For this numerical experiment the ionisation energy and band gap of 7 films with (110) faces were calculated with PBEsol, using CP2K, and the results are collected in the following table. As a preliminary step, the crystal structures had been relaxed with HSE06, and these structures were then used unchanged.

| crystal | crystal structure | film | ionisation energy (eV) | band gap (eV) |
|---|---|---|---|---|
| LaNbO4(110) | C2/c | 14.6 Å | 5.260 | 4.013 |
| Mg2V2O7(110) | C2/m | 10.1 Å | 7.602 | 2.934 |
| Ba2Sn3O8(110) | C2/m | 5.7 Å | 4.824 | 1.948 |
| Ca2Ge3O8(110) | C2/m | 5.1 Å | 7.031 | 3.119 |
| SrGeF6(110) | Fm-3m | 14.9 Å | 7.776 | 4.733 |
| La2SeNF(110) | C2/m | 11.4 Å | 4.519 | 1.921 |
| LaTaO4(110) | Cmc2_1 | 3.8 Å | 5.915 | 4.199 |

The band gap of SrGeF6(110), 4.733 eV, is the largest in the set, whereas that of La2SeNF(110), 1.921 eV, is the smallest. Crystals with a higher ionisation energy tend to have a larger band gap as well, although the trend is not strict. Not all crystals follow the trend, as Mg2V2O7(110) and LaNbO4(110) show. The ionisation energy is higher for Mg2V2O7(110) (7.602 eV versus 5.260 eV), but the band gap of Mg2V2O7(110), 2.934 eV, is smaller than that of LaNbO4(110), 4.013 eV.